# Crystals that contain chlorine: band gaps

The numbers below are calculated, not measured. They give band gaps for 11 crystals that contain chlorine, from r2SCAN runs in the unnamed code. The mean atomic mass isn't a calculated result. It follows from the formula.

<table>
<tr><th>crystal</th><th>mean atomic mass (u)</th><th>band gap (eV)</th></tr>
<tr><td>Cs2Cl3 (P-3m1)</td><td>74.43</td><td>0.0</td></tr>
<tr><td>LaCl3 (P6_3/m)</td><td>61.31</td><td>4.3</td></tr>
<tr><td>ZrBrCl3 (R3m)</td><td>55.50</td><td>4.5</td></tr>
<tr><td>KAgCl2 (R-3m)</td><td>54.47</td><td>3.1</td></tr>
<tr><td>ZrCl2 (R3m)</td><td>54.04</td><td>1.1</td></tr>
<tr><td>Rb2TiCl6 (Fm-3m)</td><td>47.94</td><td>2.5</td></tr>
<tr><td>CuCl2 (C2/m)</td><td>44.82</td><td>0.7</td></tr>
<tr><td>CoCl2 (R-3m)</td><td>43.28</td><td>1.6</td></tr>
<tr><td>KZnCl3 (cubic perovskite)</td><td>42.17</td><td>2.3</td></tr>
<tr><td>KCl (P6/mmm)</td><td>37.27</td><td>4.2</td></tr>
<tr><td>AlCl3 (C2/m)</td><td>33.33</td><td>5.9</td></tr>
</table>

There is no clear trend between mean atomic mass and band gap in these crystals. The largest band gap in the table belongs to AlCl3 (5.9 eV). The smallest belongs to Cs2Cl3 (0.0 eV).